## Electron affinity, ionisation energy and band gap, calculated for films that contain aluminium

For 13 films that contain aluminium, electron affinity, ionisation energy and band gap were calculated with HSE06@PBE in GPAW, and the table gives the results. All calculations use structures relaxed with PBE.

| crystal | crystal structure | film | electron affinity (eV) | ionisation energy (eV) | band gap (eV) |
|---|---|---|---|---|---|
| Al3GaO6(100) | – | 12 Å, Ga at the surface | 3.193 | 8.48 | 5.3 |
| AlGaO3(001) | C2/m | 5.6 Å | 5.074 | 8.41 | 3.3 |
| Al2O3(0001) | R-3c | 10.9 Å | 1.430 | 7.80 | 6.4 |
| AlGaS3(001) | C2/m | 6.9 Å | 4.482 | 7.34 | 2.9 |
| AlGaSe3(010) | Cc | 10.3 Å | 3.975 | 6.55 | 2.6 |
| AlGa2P2N(010) | – | 7 Å, P at the surface | 3.502 | 6.05 | 2.5 |
| Al2InN3(11-20) | – | 10 Å, In at the surface | 3.865 | 6.02 | 2.2 |
| InAlN2(11-20) | P3m1 | 5.0 Å | 4.253 | 5.94 | 1.7 |
| Al4As3P(010) | Cm | 6.0 Å | 4.842 | 5.85 | 1.0 |
| AlGaSbP(11-20) | – | 8 Å, Sb at the surface | 3.630 | 5.37 | 1.7 |
| Al2CS(11-20) | R3m | 13.8 Å | 3.583 | 5.28 | 1.7 |
| AlSb(10-10) | wurtzite | 15.2 Å | 3.580 | 5.12 | 1.5 |
| YAl3N4(100) | C2/m | 9.9 Å | 2.324 | 4.64 | 2.3 |

Where the ionisation energy is higher, the band gap is mostly larger too. An exception is Al4As3P(010). Its ionisation energy, 5.85 eV, is higher than that of YAl3N4(100), 4.64 eV, but its band gap, 1.0 eV, is smaller than the 2.3 eV of YAl3N4(100). Ionisation energy ranges from 4.64 eV for YAl3N4(100) to 8.48 eV for Al3GaO6(100). The 3 crystals that contain oxygen have a mean ionisation energy of 8.23 eV, the others one of 5.82 eV.